**Calculated values of gap between filled and empty levels and defect formation energy for point defects in crystals that contain selenium**

I ran PBE+D3(BJ) calculations in VASP for 12 point defects in crystals that contain selenium, and the table gives the gap between filled and empty levels and defect formation energy that came out of them.

| crystal | crystal structure | defect | gap between filled and empty levels (eV) | defect formation energy (eV) |
|---|---|---|---|---|
| Ga2TeSe | P-6m2 | Te vacancy, cell of 31 atoms | 0.16 | 2.19 |
| Ga3InTeSe3 | P3m1 | Se vacancy (site 1 of 3), −2.4% biaxial strain in the (0001) plane, cell of 31 atoms | 0.09 | 2.99 |
| ZrHfSe3S | P3m1 | Se-on-S antisite, cell of 24 atoms | 0.16 | 0.50 |
| Sb4Te3Se3 | Pm | Te-on-Se antisite (site 1 of 6), cell of 40 atoms | 0.49 | 0.25 |
| BiSb3Te5Se | R3m | Se-on-Te antisite (site 2 of 5), cell of 30 atoms | 0.05 | -0.16 |
| TiSn2Se3S3 | P3m1 | Sn vacancy (site 1 of 2), cell of 35 atoms | 0.30 | 2.95 |
| In4Se3S | P3m1 | In interstitial, cell of 33 atoms | 0.00 | 1.40 |
| PtSeS | P3m1 | F interstitial, cell of 25 atoms | 0.00 | -1.01 |
| HfSnSe2S2 | P2/m | Sn interstitial, cell of 25 atoms | 0.00 | -0.20 |
| Mo2Se3S | P3m1 | Se vacancy (site 2 of 3), cell of 23 atoms | 0.26 | 3.02 |
| WSeS | C2/m | S-on-Se antisite (site 1 of 2), cell of 24 atoms | 0.90 | -0.56 |
| Hf2Se3S | P-3m1 | S-on-Se antisite (site 1 of 3), cell of 36 atoms | 0.29 | -0.54 |

The gap between filled and empty levels and the defect formation energy do not appear to be related in any clear way here. For these neutral defects, the energies refer to atoms exchanged with the pure elements.